Band gap and ionisation energy across sheets that contain indium

The table lists band gap and ionisation energy for 6 sheets that contain indium. All values were calculated with PBE+D3 in VASP. All crystal structures had been relaxed with PBE+D3(BJ) before these calculations.

```
crystal                             form  band gap (eV)  ionisation energy (eV)
InTe       turned 180°, Te over a hollow          0.926                   4.958
InCuP2Se6                   single layer          0.618                   5.002
InSe                            3 layers          0.820                   5.481
In3Se2S                         2 layers          1.171                   5.745
GaInSeS                     single layer          1.362                   5.831
LiInI2Br2                   single layer          1.717                   6.673
```

The ionisation energy of LiInI2Br2 is the highest here, at 6.673 eV. That of InTe is the lowest, at 4.958 eV. Sort the rows by band gap, and the ionisation energy mostly rises along with it. InTe breaks the tendency. With 0.926 eV, its band gap is larger than the 0.618 eV of InCuP2Se6. Its ionisation energy of 4.958 eV is lower than the 5.002 eV of InCuP2Se6.